The table lists the work function and density of states near the Fermi level of 7 films with (110) faces, all calculated with LDA in VASP. Structure relaxation was done first, with PBE, and the values here build on those structures.

```
crystal        crystal structure    film  work function (eV)  DOS within 0.2 eV of the Fermi level (states/eV per atom)
ScGa(110)              CsCl type   9.5 Å                 4.0                                                      0.831
W(110)                       bcc  11.3 Å                 5.0                                                      0.736
CoTe2(110)                  Pa-3   8.9 Å                 4.9                                                      0.729
LiNi2Sn(110)             Heusler   8.5 Å                 4.5                                                      0.558
NiCuAgSn(110)              F-43m   6.6 Å                 4.9                                                      0.517
TiC(110)               rock salt   7.7 Å                 4.4                                                      0.450
Ag(110)                      fcc  17.6 Å                 4.6                                                      0.282
```

Knowing the density of states near the Fermi level here tells you little about the work function. The density of states near the Fermi level spans from Ag(110), at 0.282 states/eV per atom, to ScGa(110), at 0.831 states/eV per atom.